### Crystals of space group P-42m: band gap, density and lattice parameter a

This section reports band gap, density and lattice parameter a of 6 crystals of space group P-42m, computed with PBE+D3(BJ) in VASP.

```
crystal   band gap (eV)  density (g/cm³)  a (Å)
ZnGa2S4            2.13             3.88   5.17
Cu2WS4             1.25             4.98   5.38
CdHg3I8            1.23             5.95   6.23
CdHg3Cl8           1.82             4.95   5.98
CdHg3Br8           1.49             5.64   5.91
Au2WS4             0.73             6.98   5.71
```

In general, the band gap is smaller where the density is higher. The relation is a tendency, not a rule. The tendency does not hold for CdHg3Br8 compared with Cu2WS4. With a higher density (5.64 g/cm³, against 4.98 g/cm³ for Cu2WS4), CdHg3Br8 has a larger band gap, 1.49 eV against 1.25 eV.

ZnGa2S4 has the largest band gap in this set (2.13 eV). The smallest value is that of Au2WS4 (0.73 eV). In the series CdHg3Cl8 1.82 eV, CdHg3Br8 1.49 eV, CdHg3I8 1.23 eV, where one element is replaced by the next heavier member of its group, the band gap falls monotonically. The density of Cu2WS4 (4.98 g/cm³) is close to that of CdHg3Cl8 (4.95 g/cm³), while their band gaps differ markedly: 1.25 eV against 1.82 eV.

PBE+D3(BJ) generally gives band gaps below the measured ones.